The workflow computed minimum direct gaps for 10 crystals of space group Imm2 that contain oxygen. It used HSE06 as the method and VASP 6.6.1 as the program. The results are collected in the following table. Before these calculations, the structures had been relaxed with PBEsol. Mean atomic masses are taken from the chemical formulas. They are not outputs of the calculations.

| crystal | minimum direct gap (eV) | mean atomic mass (u) |
|---|---|---|
| YScAl2O6 | 5.6 | 28.4 |
| BaSrHf2O6 | 5.6 | 67.8 |
| BaSc2TiO6 | 4.6 | 37.1 |
| SrSc2TiO6 | 4.6 | 32.1 |
| NaNO2 | 4.6 | 17.2 |
| HfTiPb2O6 | 4.3 | 73.7 |
| Sn2Pb4P2O13 | 2.7 | 63.6 |
| Cd3Pb5O8 | 2.4 | 93.8 |
| Ge3Pb5O8 | 1.7 | 86.4 |
| BaSrPb2O6 | 0.9 | 73.5 |

Sorting by mean atomic mass gives a rough picture of the minimum direct gap. Crystals with a higher mean atomic mass mostly have a smaller minimum direct gap. BaSrHf2O6 and SrSc2TiO6 are an example of an exception. Although the mean atomic mass of BaSrHf2O6 is higher, at 67.8 u against 32.1 u, its minimum direct gap is larger, at 5.6 eV against 4.6 eV. HfTiPb2O6 and BaSrPb2O6 have nearly the same mean atomic mass, 73.7 u and 73.5 u. Their minimum direct gap differs clearly, with 4.3 eV for HfTiPb2O6 and 0.9 eV for BaSrPb2O6.